Crystals that contain calcium: calculated densities

The densities given below for 13 crystals that contain calcium were obtained from PBE calculations performed with VASP 6.6.1. The mean atomic mass listed in the table is not a calculated quantity but follows directly from the chemical formula.

```
crystal	structure	mean atomic mass (u)	density (g/cm³)
CaH3	P4/mbm	10.78	1.1
Ca3MgN2	R32	28.76	2.4
CaMg6V	Amm2	29.61	2.1
Ca2S3	P-3m1	35.27	2.4
CaSc	rock salt	42.52	2.1
CaRu2O4	P2/m	43.74	6.0
Ca3Tc	Cu3Au type	54.31	3.3
BaCaS2	P4/mmm	60.38	3.4
Ca3Lu	Cu3Au type	73.80	3.2
Ca3Y3Au	Pm-3m	83.42	3.9
CaPd3I	Pm-3m	97.25	6.3
CaHf3O2	P6/mmm	101.26	10.1
CaHf4	P6/mmm	150.81	8.0
```

Across the table, the density is highest for CaHf3O2 (10.1 g/cm³) and lowest for CaH3 (1.1 g/cm³). In most cases, a crystal whose mean atomic mass is higher also has a density that is higher.

Ca3Lu and CaRu2O4 depart from this trend: Ca3Lu has the higher mean atomic mass (73.80 u against 43.74 u), yet its density is lower (3.2 g/cm³ against 6.0 g/cm³). Because density equals the mean atomic mass divided by the volume per atom, the larger volume per atom of Ca3Lu (38.54 Å³, compared with 12.14 Å³ for CaRu2O4) makes it the less dense of the two, even though its atoms are heavier.